Table of ionisation energy and band gap for films with (11-20) faces

The table lists 18 films with (11-20) faces with their ionisation energy and band gap. We calculate all values with PBEsol in VASP.

| crystal | crystal structure | film | ionisation energy (eV) | band gap (eV) |
|---|---|---|---|---|
| Y2ScAlO6(11-20) | P-6m2 | 5.3 Å | 4.872 | 2.962 |
| BaHfS3(11-20) | P3m1 | 4.4 Å | 5.402 | 2.761 |
| Sc2Al3Ga5N10(11-20) | – | 8 Å, Sc at the surface | 4.474 | 2.096 |
| LiGaS2(11-20) | – | 8 Å, S at the surface | 6.077 | 2.085 |
| Cd4Te2SeS(11-20) | R3m | 4.4 Å | 5.591 | 1.978 |
| Cd2TeSe(11-20) | P3m1 | 11.1 Å | 5.450 | 1.266 |
| Y2ScBiN4(11-20) | – | 8 Å, Bi at the surface | 3.170 | 1.240 |
| Sn2SeS(11-20) | R-3m | 4.1 Å | 4.862 | 1.233 |
| ZnSiCS(11-20) | R3m | 6.6 Å | 5.011 | 1.117 |
| GaAgO2(11-20) | R-3m | 6.0 Å | 5.428 | 0.866 |
| Al4SbP3(11-20) | R3m | 8.0 Å | 5.204 | 0.794 |
| SrHfBiSb(11-20) | R3m | 4.3 Å | 4.210 | 0.741 |
| SrZn2Sb2(11-20) | P-3m1 | 9.0 Å | 3.776 | 0.704 |
| ZnCdO2(11-20) | P3m1 | 10.1 Å | 5.763 | 0.655 |
| Hg5Si2Ge3S5(11-20) | – | 9 Å, Si at the surface | 5.184 | 0.518 |
| BaPbH6(11-20) | R-3m | 7.2 Å | 4.695 | 0.451 |
| Ge(11-20) | R-3 | 11.1 Å, H-capped | 4.234 | 0.295 |
| AlGaPN(11-20) | – | 8 Å, N at the surface | 4.962 | 0.168 |

We find no clear link between the band gap and the ionisation energy in these crystals. A similar band gap does not mean a similar ionisation energy. Y2ScBiN4(11-20) has 1.240 eV and Sn2SeS(11-20) has 1.233 eV, but the ionisation energy is 3.170 eV for Y2ScBiN4(11-20) and 4.862 eV for Sn2SeS(11-20).

LiGaS2(11-20) has the highest ionisation energy in the table, at 6.077 eV. Y2ScBiN4(11-20) has the lowest, at 3.170 eV. Group the crystals. Those that contain scandium (3 of them) average 4.172 eV in ionisation energy. The remaining ones average 5.057 eV.